Each row of the table is one of 9 crystals of space group Cm that contain nitrogen. The columns give mean nearest-neighbour distance, density, band gap and formation energy, calculated with LDA and the unnamed program.

| crystal | mean nearest-neighbour distance (Å) | density (g/cm³) | band gap (eV) | formation energy (eV/atom) |
|---|---|---|---|---|
| B4PN3 | 1.6141 | 3.393 | 0.99 | -0.79 |
| B4P3N | 1.7670 | 3.150 | 0.38 | -0.36 |
| Ga6As3P2N | 2.2252 | 5.221 | 0.00 | -0.28 |
| AlGa5As3P2N | 2.2258 | 4.955 | 0.00 | -0.36 |
| Al4Ga2As3P2N | 2.2151 | 3.963 | 0.00 | -0.46 |
| GaAlN2 | 1.8911 | 4.868 | 3.09 | -1.23 |
| Al6As3P2N | 2.2154 | 3.365 | 0.31 | -0.56 |
| Al3In5P4N4 | 2.0926 | 4.925 | 0.00 | -0.30 |
| B2PN | 1.6806 | 3.279 | 1.05 | -0.47 |

A tendency appears when we sort by the density. As the density becomes higher, the mean nearest-neighbour distance mostly becomes larger. An exception to the trend: GaAlN2 has a higher density than Al6As3P2N (4.868 g/cm³ against 3.365 g/cm³), but a smaller mean nearest-neighbour distance (1.8911 Å against 2.2154 Å).

We find the same kind of exception for B4PN3 and B4P3N. Here B4PN3 has the higher density, 3.393 g/cm³ compared with 3.150 g/cm³. Its mean nearest-neighbour distance should then follow the tendency. Instead, the mean nearest-neighbour distance of B4PN3 is smaller, at 1.6141 Å compared with 1.7670 Å for B4P3N. Compare B4PN3 and Al6As3P2N. Their densities are nearly equal, 3.393 g/cm³ and 3.365 g/cm³. Their mean nearest-neighbour distances differ clearly, 1.6141 Å against 2.2154 Å. These results do not show which crystals can actually be made. Some of the crystals are known only from calculations.